**Maximum shift of a host atom, outward shift of the neighbours and maximum atomic spin moment computed for point defects in crystals that contain nitrogen**

We used Quantum ESPRESSO 7.5 with LDA to calculate the maximum shift of a host atom, outward shift of the neighbours and maximum atomic spin moment of 8 point defects in crystals that contain nitrogen, and the table summarizes what came out.

\begin{tabular}{lrrrrr}
\hline
crystal & crystal structure & defect & max. shift of a host atom (Å) & mean outward shift of neighbours (Å) & max. spin moment of an atom (μB) \\
\hline
GaAl3N4 & P3m1 & Al vacancy (site 3 of 3), cell of 31 atoms & 0.2 & 0.22 & 0.26 \\
Si3N4 & P31c & N vacancy (site 4 of 4), cell of 27 atoms & 0.1 & -0.09 & 0.05 \\
Y2Sc3N5 & C2/m & Sc vacancy (site 1 of 2), cell of 29 atoms & 0.2 & 0.19 & 0.14 \\
Ga3AlN4 & Cmm2 & Al vacancy, +1\% biaxial strain in the (110) plane, cell of 31 atoms & 0.3 & 0.24 & 0.44 \\
CrN & rock salt & Cr vacancy, cell of 31 atoms & 0.1 & 0.03 & 1.45 \\
GaN & zinc blende & Ga vacancy, cell of 31 atoms & 0.2 & 0.18 & 0.43 \\
AlBN2 & P-4m2 & N vacancy, −1.2\% biaxial strain in the (001) plane, cell of 63 atoms & 0.3 & 0.02 & 0.06 \\
Ge2SiN4 & Pm & Ge vacancy (site 3 of 4), cell of 27 atoms & 0.2 & -0.04 & 0.66 \\
\hline
\end{tabular}

Of all the crystals listed, the Cr vacancy in CrN has the largest maximum atomic spin moment (1.45 μB) and the N vacancy in Si3N4 the smallest (0.05 μB). Across this set, knowing the outward shift of the neighbours of a crystal says little about its maximum atomic spin moment.